### Crystals that contain sulfur: bulk modulus, volume per atom, Poisson's ratio and Young's modulus

For each of 13 crystals that contain sulfur, the file records the bulk modulus, volume per atom, Poisson's ratio and Young's modulus as calculated with PET-MAD-S 1.6 using UPET.

```
crystal         structure  bulk modulus (GPa)  volume per atom (Å³)  Poisson's ratio  Young's modulus (GPa)
TaVS5                 P-1                60.3                19.046             0.18                 117.62
GaInCdS4             Ama2                37.1                24.797             0.29                  46.86
Mg3Zn6Cd3Se11S       P31m                53.4                24.824             0.33                  55.53
Hf2SN2           P6_3/mmc               168.9                14.189             0.34                 165.61
Ge2Se3S                C2                21.8                27.102             0.23                  35.62
Mg3ZnCd2Se3S3          Cm                54.9                24.648             0.34                  53.73
ZnCu2SnSe2S2         Fmm2                66.0                21.459             0.32                  72.13
TaSF2              P4/mmm               111.4                19.322             0.33                 114.68
CaMgS2             P4/mmm                67.5                20.594             0.22                 112.90
Na2V3TeS6           P-62m                64.8                18.859             0.30                  79.40
CdHg4Te4S              Cm                40.6                33.373             0.36                  34.42
Zn8Te3Se3S2            Pm                57.6                24.025             0.29                  71.42
MgZn2CdSe2S2         Cmm2                60.1                23.302             0.33                  62.66
```

- The values of Young's modulus span from 34.42 GPa (CdHg4Te4S) up to 165.61 GPa (Hf2SN2).
- As a rule, though not without exception, a larger volume per atom is accompanied by a lower Young's modulus in this set.
- The trend does not hold for TaSF2 and Na2V3TeS6. Although TaSF2 has the larger volume per atom of the two (19.322 Å³ versus 18.859 Å³), its Young's modulus of 114.68 GPa is higher than that of Na2V3TeS6 (79.40 GPa).
- Averaged over the 5 entries that contain cadmium, the Young's modulus is 50.64 GPa, compared with 96.17 GPa for the rest.